Crystals of three elements and their calculated mean nearest-neighbour distance and density

This table covers 15 crystals of three elements. For each crystal it gives the mean nearest-neighbour distance and density. The values come from calculations with PBEsol, run in GPAW.

| crystal | structure | mean nearest-neighbour distance (Å) | density (g/cm³) |
|---|---|---|---|
| Ga3AlAs4 | Cc | 2.459 | 4.8 |
| Li2CuCl3 | P-3m1 | 2.523 | 3.1 |
| ZnCdO2 | P4/mmm | 2.251 | 7.6 |
| NaAlSi | half-Heusler | 2.705 | 2.1 |
| SrHfBr2 | P-3m1 | 2.928 | 7.5 |
| GaAlAs2 | F-43m | 2.461 | 4.5 |
| K2Pd3Se4 | Fddd | 2.668 | 5.3 |
| NbIr6W | P-6m2 | 2.710 | 20.6 |
| YNi4B | P6/mmm | 2.229 | 7.7 |
| TaAl10Re | P312 | 2.730 | 5.7 |
| Fe2SbTe | P-6m2 | 2.535 | 8.9 |
| HfSnSe4 | P-4m2 | 2.647 | 7.0 |
| CdSn2S3 | P-3m1 | 2.795 | 5.5 |
| NbTeO | Cmmm | 2.291 | 7.2 |
| InBiSe | P3m1 | 2.962 | 8.2 |

No crystal in the table has a density above that of NbIr6W, which is 20.6 g/cm³. None has a density below that of NaAlSi, which is 2.1 g/cm³. Sorting these crystals by density gives no clear pattern in the mean nearest-neighbour distance.

The density is almost equal for ZnCdO2 (7.6 g/cm³) and SrHfBr2 (7.5 g/cm³). The mean nearest-neighbour distance is not. It is 2.251 Å for ZnCdO2 and 2.928 Å for SrHfBr2. Of the crystals in the table, 4 contain aluminium. For these, the density averages 4.3 g/cm³. For the rest, it averages 8.1 g/cm³.